Calculations with LDA in FLEUR provided the effective hole mass and minimum direct gap of the 8 crystals that contain sulfur collected in the following table. The calculations rest on crystal structures obtained beforehand by relaxation with PBE. The mean atomic mass follows from the formula of each compound and is included for reference, not as a calculated result.

```
crystal    structure  hole mass (mₑ)  minimum direct gap (eV)  mean atomic mass (u)
Be2TeS         P-4m2            0.33                    1.538                  44.4
MgZnPbS3        Imm2            0.32                    1.620                  65.5
Zn3HgS4         P3m1            0.33                    0.574                  65.6
Zn2TeS         P-4m2            0.19                    0.686                  72.6
Mg2PbSe2S      P-3m1            0.33                    1.373                  74.3
CdPbTeS          R3m            0.72                    1.215                 119.8
Pb3SeS2         P3m1            0.60                    1.185                 127.4
Pb2SeS           R3m            0.59                    1.077                 131.4
```

As a rule, though with some deviations, the crystals whose mean atomic mass is higher are also those whose effective hole mass is larger. Zn2TeS and Be2TeS do not follow the tendency. The mean atomic mass is 72.6 u for Zn2TeS and 44.4 u for Be2TeS, so higher for Zn2TeS, while the effective hole mass of Zn2TeS (0.19 mₑ) is smaller than that of Be2TeS (0.33 mₑ).

Among the crystals in the table, CdPbTeS has the largest effective hole mass, at 0.72 mₑ, and Zn2TeS has the smallest effective hole mass, at 0.19 mₑ. The 3 crystals that contain zinc have a mean effective hole mass of 0.28 mₑ, while the remaining crystals have a mean of 0.51 mₑ.